**Ionisation energy, electron affinity and minimum direct gap of sheets that contain iodine**

Listed here are 7 sheets that contain iodine, each with its ionisation energy, electron affinity and minimum direct gap as calculated in GPAW 26.7.0 at the PBEsol+D3(BJ) level. The crystal structures used here had been relaxed beforehand with PBE+D3(BJ).

\begin{tabular}{lrrrr}
\hline
crystal & form & ionisation energy (eV) & electron affinity (eV) & minimum direct gap (eV) \\
\hline
Li4I2O & single layer & 6.02 & 1.53 & 4.6 \\
CdI2 & 3 layers & 6.17 & 3.77 & 2.6 \\
BiI3 & 2 layers & 6.14 & 3.77 & 2.4 \\
PbI2 & 2 layers & 6.27 & 3.93 & 2.4 \\
SbAsI6 & single layer & 5.80 & 3.76 & 2.1 \\
MgHgI4 & single layer & 6.18 & 4.21 & 2.0 \\
LiIO4 & 4 layers & 8.40 & 6.49 & 1.9 \\
\hline
\end{tabular}

Crystals with a higher ionisation energy mostly have a larger electron affinity as well, although the trend is not strict. The tendency does not hold for Li4I2O and SbAsI6. Although the ionisation energy of Li4I2O is higher (6.02 eV against 5.80 eV), its electron affinity is smaller than that of SbAsI6 (1.53 eV against 3.76 eV). Of all the crystals in the table, LiIO4 has the largest electron affinity at 6.49 eV, while Li4I2O has the smallest at 1.53 eV.